## Crystals of three elements and their mean nearest-neighbour distance and maximum atomic spin moment

So far, 14 crystals of three elements have been calculated with r2SCAN in VASP, and their mean nearest-neighbour distance and maximum atomic spin moment are listed in the table. Only the mean atomic mass does not come from the calculations, since it follows directly from the formula.

| crystal | mean atomic mass (u) | mean nearest-neighbour distance (Å) | max. spin moment of an atom (μB) |
|---|---|---|---|
| Cu2SiO4 (I-42m) | 31.3 | 1.727 | 0.7 |
| TiSnH6 (Fm-3m) | 21.6 | 1.842 | 1.5 |
| CuCrO2 (R-3m) | 36.9 | 1.880 | 2.9 |
| MgCu3O4 (Amm2) | 34.9 | 1.937 | 0.6 |
| Na2MnO3 (C2/m) | 24.8 | 2.033 | 2.9 |
| FeNiB (Fmmm) | 41.8 | 2.130 | 2.4 |
| Ce2CuO4 (I4/mmm) | 58.3 | 2.194 | 0.7 |
| ZrTiN2 (P-6m2) | 41.8 | 2.194 | 0.5 |
| Cr5AlSi4 (P4/mmm) | 39.9 | 2.503 | 2.4 |
| Al2Ni5Pt (I4/mmm) | 67.8 | 2.534 | 0.4 |
| Sm2TeO2 (I4/mmm) | 92.1 | 2.548 | 5.0 |
| ZrFeCo (Imma) | 68.7 | 2.588 | 2.5 |
| CoNi2Pt12 (I4/m) | 167.8 | 2.710 | 2.3 |
| RbVBr3 (P6_3/mmc) | 75.2 | 2.861 | 2.7 |

For maximum atomic spin moment, the range runs from 0.4 μB for Al2Ni5Pt up to 5.0 μB for Sm2TeO2. In this table, mean nearest-neighbour distance and maximum atomic spin moment show no clear relation to each other.